**The band gap, effective electron mass and effective hole mass of crystals of three elements**

I used VASP 6.6.1 with LAK to calculate the band gap, effective electron mass and effective hole mass for 6 crystals of three elements. The table gives the values I obtained. For the geometry of each crystal I used structures relaxed earlier with r2SCAN. I did not calculate the mean atomic mass, since it can be worked out from the chemical formula alone.

| crystal | structure | band gap (eV) | electron mass (mₑ) | hole mass (mₑ) | mean atomic mass (u) |
|---|---|---|---|---|---|
| SiGeO4 | P312 | 4.95 | 0.53 | 2.141 | 27 |
| Sr3Ga2O6 | I4/mmm | 1.94 | 0.40 | 1.143 | 45 |
| Zr3HfS8 | Amm2 | 1.39 | 0.28 | 0.474 | 59 |
| Zn2SeS | P3m1 | 2.51 | 0.19 | 0.450 | 60 |
| ZrHf3Se8 | P1 | 1.19 | 0.79 | 0.320 | 105 |
| Cd5Te4S | R3m | 0.87 | 0.13 | 0.251 | 110 |

Of all the crystals in the table, SiGeO4 has the largest band gap (4.95 eV) and Cd5Te4S the smallest (0.87 eV). In general I found that a larger band gap goes together with a larger effective hole mass, but not in every case. For Zn2SeS and Sr3Ga2O6, the relation is reversed. The band gap of Zn2SeS is larger (2.51 eV against 1.94 eV), but its effective hole mass is smaller (0.450 mₑ against 1.143 mₑ).